## Calculated mean nearest-neighbour distance, density and Fermi velocity for crystals of space group P3m1

The table lists mean nearest-neighbour distance, density and Fermi velocity for 11 crystals of space group P3m1, all calculated with PBEsol in the unnamed plane-wave code. These results say nothing about whether each crystal can be made. Some of them exist only on paper.

\begin{tabular}{lrrr}
\hline
crystal & mean nearest-neighbour distance (Å) & density (g/cm³) & mean Fermi velocity (×10⁵ m/s) \\
\hline
TaWC2 & 2.0223 & 12.278 & 3.71 \\
CaGeCO & 2.0415 & 3.483 & 1.70 \\
VAlAsN & 2.0452 & 4.446 & 3.12 \\
SrGeCO & 2.0922 & 4.191 & 2.06 \\
BaGeCO & 2.1265 & 4.942 & 2.41 \\
TiTaC & 2.1352 & 10.149 & 2.70 \\
NbCo2Cu & 2.4807 & 9.037 & 3.12 \\
CuPtIrRu & 2.6184 & 16.768 & 4.14 \\
AlAuTe2 & 2.6430 & 6.581 & 3.21 \\
NbCrMo & 2.6540 & 9.076 & 6.38 \\
NbWMo & 2.7446 & 12.842 & 8.08 \\
\hline
\end{tabular}

At the top of the range in Fermi velocity stood NbWMo with 8.08 ×10⁵ m/s, and at the bottom CaGeCO with 1.70 ×10⁵ m/s. A tendency showed between density and Fermi velocity: the two mostly rose together. The comparison of TiTaC with AlAuTe2 ran the other way. With 10.149 g/cm³ against 6.581 g/cm³, TiTaC had the higher density, yet its Fermi velocity of 2.70 ×10⁵ m/s was lower than the 3.21 ×10⁵ m/s of AlAuTe2. Another exception was found for TaWC2 and NbCrMo. The density of TaWC2 was higher (12.278 g/cm³ against 9.076 g/cm³ for NbCrMo), but its Fermi velocity of 3.71 ×10⁵ m/s was lower than the 6.38 ×10⁵ m/s of NbCrMo. The density was almost equal for NbCo2Cu and NbCrMo, at 9.037 g/cm³ and 9.076 g/cm³, while the Fermi velocity differed clearly, at 3.12 ×10⁵ m/s and 6.38 ×10⁵ m/s. Crystals that contain niobium, 3 in all, averaged 5.86 ×10⁵ m/s in Fermi velocity, against 2.88 ×10⁵ m/s for the remaining ones.